### Comparing films that contain tellurium by surface energy, ionisation energy, electron affinity and minimum direct gap

Each of the 15 films that contain tellurium in this table comes with its surface energy, ionisation energy, electron affinity and minimum direct gap, as calculated with PBEsol in VASP 6.6.1.

```
crystal           crystal structure    film  surface energy (J/m²)  ionisation energy (eV)  electron affinity (eV)  minimum direct gap (eV)
Be2Cd3TeS4(100)               I-4m2   3.9 Å                   0.30                   4.435                     3.1                      1.3
Ge3SnTe4(010)                    Cm   8.4 Å                   0.32                   4.534                     4.1                      0.5
GeSnTe2(11-20)                  R3m  10.7 Å                   0.38                   4.601                     4.2                      0.5
LaAlTe3(100)                  I-4m2   4.4 Å                   0.36                   4.644                     4.2                      0.5
GeTe(11-20)                     R3m  12.5 Å                   0.33                   4.677                     4.1                      0.6
ZnSnTeSe(11-20)                 R3m   8.1 Å                   0.15                   4.736                     3.7                      1.4
BiSbTe2Se(010)                   Cm   4.2 Å                   0.29                   4.817                     3.7                      1.2
Te8S(100)                        C2   7.4 Å                   0.20                   4.835                     4.1                      0.8
Hg5Te4Se(010)                    Cm   6.8 Å                   0.20                   4.970                     4.2                      0.7
NiPtTe2(11-20)                  R3m   3.9 Å                   0.68                   5.039                     4.8                      0.2
NaLiGa2Te4(100)                 I-4  16.9 Å                   0.34                   5.344                     3.9                      1.5
ZnCd2Te2S(11-20)               P3m1   8.6 Å                   0.27                   5.409                     3.9                      1.5
Zn5Te2S3(100)                    C2  17.8 Å                   0.75                   5.463                     4.3                      1.2
BeCd4Te3Se2(010)                 Cm   4.3 Å                   0.25                   5.612                     3.5                      2.1
MgCd2Te2Se(010)                  Cm   4.5 Å                   0.27                   5.721                     3.4                      2.3
```

Look down the table and a trend appears: crystals whose minimum direct gap is larger usually have an electron affinity that is smaller. The trend does not hold for Zn5Te2S3(100) and Ge3SnTe4(010). With 1.2 eV against 0.5 eV, Zn5Te2S3(100) is the one whose minimum direct gap is larger, but its electron affinity is larger (4.3 eV against 4.1 eV).

Split the table in two. The 4 crystals that contain cadmium average 1.8 eV in minimum direct gap, the others 0.8 eV. No crystal in the table exceeds the minimum direct gap of MgCd2Te2Se(010), at 2.3 eV, and none falls below that of NiPtTe2(11-20), at 0.2 eV.